**Calculated density and mean nearest-neighbour distance for crystals of space group P-6m2 that contain arsenic**

Using LDA in CP2K 2026.2, we calculated the density and mean nearest-neighbour distance of 15 crystals of space group P-6m2 that contain arsenic, which the table below summarizes. The mean atomic mass follows from the formula alone and does not depend on the calculations.

```
crystal    density (g/cm³)  mean atomic mass (u)  mean nearest-neighbour distance (Å)
B4AsN3                3.04                    20                                1.600
B3AsN2                3.16                    23                                1.648
BAs                   4.05                    43                                1.926
Ga2B2AsN3             4.28                    35                                1.794
GaBAs2                4.44                    58                                2.162
GaBAsN                4.54                    42                                1.881
V2SiAs2S2             4.85                    49                                2.353
Cd4As2Se              5.71                    97                                2.557
VAsSe4                5.97                    74                                2.548
LaSb2As3              6.64                   101                                2.899
Mn2AsP                6.72                    54                                2.352
MoAsBr                7.43                    84                                2.588
Mn2SbAs               7.64                    77                                2.531
Mo2AsP                8.40                    74                                2.451
Mn2BiAs               9.12                    98                                2.572
```

Of the crystals in the table, Mn2BiAs has the highest density (9.12 g/cm³) and B4AsN3 the lowest density (3.04 g/cm³). Crystals with a higher density tend to have a higher mean atomic mass as well. Mo2AsP departs from this trend. Its density is higher than that of LaSb2As3 (8.40 g/cm³ against 6.64 g/cm³), yet its mean atomic mass is lower (74 u against 101 u). Although the atoms of LaSb2As3 are heavier on average, its volume per atom of 25.30 Å³, compared with 14.72 Å³ for Mo2AsP, gives it the lower density. The density of LaSb2As3 (6.64 g/cm³) is close to that of Mn2AsP (6.72 g/cm³), whereas their mean atomic mass differs clearly, 101 u compared with 54 u. For the 6 crystals that contain boron, the mean density is 3.92 g/cm³. The remaining crystals average 6.94 g/cm³.